I calculated the formation energy and volume per atom of 14 crystals that contain lanthanum with SevenNet-l3i5, using SevenNet 0.13.0, and collected the results in the table below. The column with the mean atomic mass comes from the formulas, not from the calculations.

| crystal | structure | mean atomic mass (u) | formation energy (eV/atom) | volume per atom (Å³) |
|---|---|---|---|---|
| LaPtGe | I4_1md | 135.54 | −1.13 | 23.4 |
| Ba2LaTaO6 | R-3 | 69.05 | −3.10 | 16.6 |
| LaCu5 | P6/mmm | 76.11 | −0.17 | 15.8 |
| La2AlCu3O6 | C2/m | 49.29 | −2.15 | 15.2 |
| CaLa2SnO6 | R-3 | 53.26 | −2.83 | 15.0 |
| LaGaO3 | P6_3/mmc | 51.33 | −2.61 | 14.4 |
| LiLaNb2O7 | I-4m2 | 40.33 | −2.74 | 14.1 |
| LiLaZrHfO6 | I-4 | 51.16 | −3.16 | 13.6 |
| La2ZnSnO6 | R-3 | 55.79 | −2.49 | 13.5 |
| La2MgGeO6 | R-3 | 47.07 | −2.84 | 12.1 |
| LaPO4 | Cmcm | 38.98 | −2.68 | 12.0 |
| LaSc2AlO6 | P3m1 | 35.18 | −3.03 | 11.9 |
| LaAl2BiO6 | P4/nbm | 49.78 | −2.68 | 11.1 |
| LaScAl2O6 | Imm2 | 33.38 | −3.21 | 10.5 |

In this table LaPtGe reaches the largest volume per atom, 23.4 Å³, while LaScAl2O6 has the smallest volume per atom, 10.5 Å³. Most crystals with a higher mean atomic mass also come out with a larger volume per atom. This does not hold for La2ZnSnO6 and La2AlCu3O6: La2ZnSnO6 has the higher mean atomic mass of the two, 55.79 u against 49.29 u, and still the smaller volume per atom, 13.5 Å³ against 15.2 Å³. For the 4 crystals that contain aluminium, the volume per atom averages 12.2 Å³, against 15.1 Å³ for the remaining ones.